# Longitudinal speed of sound and band gap of crystals that contain potassium

The following table gives the longitudinal speed of sound and band gap of 6 crystals that contain potassium, as calculated with PBE+D3(BJ) in CP2K 2026.2.

```
crystal,structure,longitudinal speed of sound (km/s),band gap (eV)
KLi3I4,Pm-3m,3.0,3.72
Cs5KTe2H2,I4/mmm,2.6,1.92
K3LiI4,Pm-3m,2.7,3.48
KBiO2,R-3m,4.4,0.85
KCl,rock salt,4.0,5.17
K2AlInTe4,I-42m,3.0,1.19
```

The longitudinal speed of sound ranged from 2.6 km/s for Cs5KTe2H2 to 4.4 km/s for KBiO2. For these crystals, the band gap was not a useful guide to the longitudinal speed of sound, as the two showed no clear relation. PBE+D3(BJ) commonly yields band gaps smaller than the measured ones.